Calculated band gap and lattice parameter a, crystals with the zinc-blende structure

Below: band gap and lattice parameter a for 6 crystals with the zinc-blende structure, as calculated with mBEEF in VASP 6.6.1. The mean atomic mass was added from the formula and did not come from the calculations.

```json
[
  {"crystal": "HgSe", "band gap (eV)": 0.000, "mean atomic mass (u)": 139.8, "a (Å)": 6.186},
  {"crystal": "CdSe", "band gap (eV)": 1.216, "mean atomic mass (u)": 95.7, "a (Å)": 6.166},
  {"crystal": "TaGe", "band gap (eV)": 0.000, "mean atomic mass (u)": 126.8, "a (Å)": 5.756},
  {"crystal": "ZnSe", "band gap (eV)": 1.933, "mean atomic mass (u)": 72.2, "a (Å)": 5.727},
  {"crystal": "TaC", "band gap (eV)": 0.000, "mean atomic mass (u)": 96.5, "a (Å)": 4.789},
  {"crystal": "BP", "band gap (eV)": 1.585, "mean atomic mass (u)": 20.9, "a (Å)": 4.516}
]
```

Crystals with a larger band gap mostly had a lower mean atomic mass. One case ran the other way: ZnSe, with the larger band gap (1.933 eV against 1.585 eV for BP), had a mean atomic mass of 72.2 u, higher than the 20.9 u of BP.